The following table collects the calculated formation energy and volume per atom of 10 crystals of space group Pmmn that contain antimony. The calculations were carried out in VASP 6.6.1 at the PBE level. Measured volumes are usually a little smaller than those from PBE, and measured densities accordingly a little higher.

| crystal | formation energy (eV/atom) | volume per atom (Å³) |
|---|---|---|
| BSbN2 | 0.25 | 12.16 |
| Ni3Sb | -0.15 | 12.98 |
| Sc3Ni6Bi2Sb3 | -0.40 | 18.16 |
| Y3Co6Sb5 | -0.47 | 18.63 |
| YV8Sb5 | -0.03 | 18.72 |
| Nd3Fe6Bi2Sb3 | -0.22 | 21.24 |
| Tm2HfV2Sb6 | -0.48 | 23.25 |
| GaSb | 0.03 | 24.21 |
| InSb | 0.00 | 28.56 |
| K6NiBi3Sb2 | -0.32 | 40.14 |

With respect to the formation energy, the extremes are BSbN2 at 0.25 eV/atom and Tm2HfV2Sb6 at -0.48 eV/atom. The volume per atom gives no reliable indication of the formation energy in this set.